Exercise: formation energy and mean nearest-neighbour distance for a set of crystals that contain niobium

We calculated the formation energy and mean nearest-neighbour distance for 19 crystals that contain niobium with PET-OMAD-S in UPET 0.3.1. The results are given in the table.

| crystal | formation energy (eV/atom) | mean nearest-neighbour distance (Å) |
|---|---|---|
| Nb5V2C3N4 (Imm2) | -0.9091 | 2.12 |
| TaNbVN3 (Amm2) | -1.3252 | 2.14 |
| Nb3W3C5 (Cm) | -0.3085 | 2.16 |
| Nb2CN (Cmmm) | -0.9306 | 2.17 |
| HfNb2N3 (P-3m1) | -1.4294 | 2.20 |
| Ta2NbC3 (Immm) | -0.6730 | 2.21 |
| TaNb2WP4 (R3m) | -0.4490 | 2.45 |
| NbIrSi (Pnma) | -0.9024 | 2.49 |
| ZrNbPd2Si4 (Pm) | -0.5502 | 2.50 |
| TiTa2NbSi8 (C222) | -0.6260 | 2.53 |
| TaNb2WGe4 (R3m) | 0.1085 | 2.57 |
| TaNbW2Si8 (Cmm2) | -0.4811 | 2.63 |
| Nb6GaPt (Pm-3) | -0.3317 | 2.63 |
| Ta3NbRu4Sb4 (P-43m) | -0.3684 | 2.65 |
| Nb6BiSb (Pm-3) | -0.1794 | 2.69 |
| Ti2NbAl5 (Pmm2) | -0.3867 | 2.73 |
| Ti6Ta5NbAl12 (I4/mmm) | -0.3202 | 2.80 |
| Nb3Pb (Cu3Au type) | 0.1512 | 2.98 |
| YNb (R-3m) | 0.4863 | 3.16 |

The mean nearest-neighbour distance was largest for YNb and smallest for Nb5V2C3N4, with values of 3.16 Å and 2.12 Å. On the whole, the formation energy was higher where the mean nearest-neighbour distance was larger.

For TiTa2NbSi8 compared with Nb3W3C5, the tendency was reversed. The mean nearest-neighbour distance was 2.53 Å against 2.16 Å, while the formation energy was -0.6260 eV/atom against -0.3085 eV/atom, so TiTa2NbSi8 had the larger mean nearest-neighbour distance and still the lower formation energy. With a mean nearest-neighbour distance of 2.14 Å, TaNbVN3 was close to Nb3W3C5 at 2.16 Å. Their formation energies, however, were clearly apart, at -1.3252 eV/atom and -0.3085 eV/atom.